Summary of surface energy and mean nearest-neighbour distance across films with (10-10) faces

The table lists surface energy and mean nearest-neighbour distance for 10 films with (10-10) faces, calculated with PET-OMAD-S in UPET 0.3.1.

| crystal | crystal structure | film | surface energy (J/m²) | mean nearest-neighbour distance (Å) |
|---|---|---|---|---|
| Sr5Mg(10-10) | R32 | 8.1 Å | 0.278 | 3.5644 |
| Pb3Te2Se(10-10) | P-3m1 | 7.7 Å | 0.418 | 2.9655 |
| LiGaS2(10-10) | P-3m1 | 12.2 Å | 0.451 | 2.4383 |
| InP(10-10) | wurtzite | 14.4 Å | 0.613 | 2.5166 |
| Ga2InP3(10-10) | P6_3mc | 10.2 Å | 0.645 | 2.3653 |
| ZnPtSn2(10-10) | P-3m1 | 15.2 Å | 0.827 | 2.6284 |
| TaCu(10-10) | R-3m | 6.5 Å | 2.011 | 2.5579 |
| ZrMo2N3(10-10) | P6_322 | 8.7 Å | 2.274 | 2.1100 |
| Hf3CN2(10-10) | P6_322 | 4.7 Å | 2.980 | 2.0943 |
| Nb2CN(10-10) | R-3m | 4.5 Å | 3.063 | 2.0307 |

Nb2CN(10-10) has the highest surface energy (3.063 J/m²), Sr5Mg(10-10) the lowest (0.278 J/m²). In most cases a larger mean nearest-neighbour distance comes with a lower surface energy. The comparison between ZnPtSn2(10-10) and LiGaS2(10-10) breaks the pattern. The mean nearest-neighbour distance is 2.6284 Å for ZnPtSn2(10-10) and 2.4383 Å for LiGaS2(10-10), but the surface energy of ZnPtSn2(10-10), 0.827 J/m², is higher than the 0.451 J/m² found for LiGaS2(10-10). Likewise, TaCu(10-10) has a larger mean nearest-neighbour distance than Ga2InP3(10-10) (2.5579 Å against 2.3653 Å) while its surface energy (2.011 J/m²) is higher than that of Ga2InP3(10-10) (0.645 J/m²).